**Results for crystals of space group P-3m1 that contain oxygen: band gap and volume per atom**

We computed band gap and volume per atom with PBEsol in GPAW for 9 crystals of space group P-3m1 that contain oxygen, and the table gives the results. The mean atomic mass in the table is not a calculated result: it follows directly from the chemical formula. As a rule, PBEsol underestimates band gaps compared with measurement.

| crystal | band gap (eV) | volume per atom (Å³) | mean atomic mass (u) |
|---|---|---|---|
| Lu2SO2 | 3.0 | 15.097 | 82.80 |
| BaAg2O2 | 0.0 | 16.890 | 77.01 |
| Sr3TeO2 | 0.3 | 22.164 | 70.41 |
| LaIn2SbO6 | 0.8 | 14.997 | 58.63 |
| Ce2SnO6 | 1.6 | 12.473 | 54.99 |
| CsVMo2O8 | 0.0 | 18.412 | 41.98 |
| Zr2NbO6 | 0.0 | 10.520 | 41.26 |
| Mg4ZnHgO6 | 1.2 | 10.216 | 38.27 |
| Ca3ZrTi2O9 | 2.3 | 12.246 | 30.08 |

Looking at the volume per atom, Sr3TeO2 sits at the top with 22.164 Å³, while Mg4ZnHgO6 is at the bottom with 10.216 Å³. If you compare crystals two at a time, the one with the higher mean atomic mass mostly also has the larger volume per atom.

The tendency does not hold for Lu2SO2 and Sr3TeO2. The mean atomic mass is 82.80 u for Lu2SO2 and 70.41 u for Sr3TeO2, while the volume per atom is 15.097 Å³ and 22.164 Å³ respectively, so the volume per atom of Lu2SO2 is smaller. Compare CsVMo2O8 and Zr2NbO6: almost equal in mean atomic mass (41.98 u against 41.26 u), but well apart in volume per atom (18.412 Å³ against 10.520 Å³).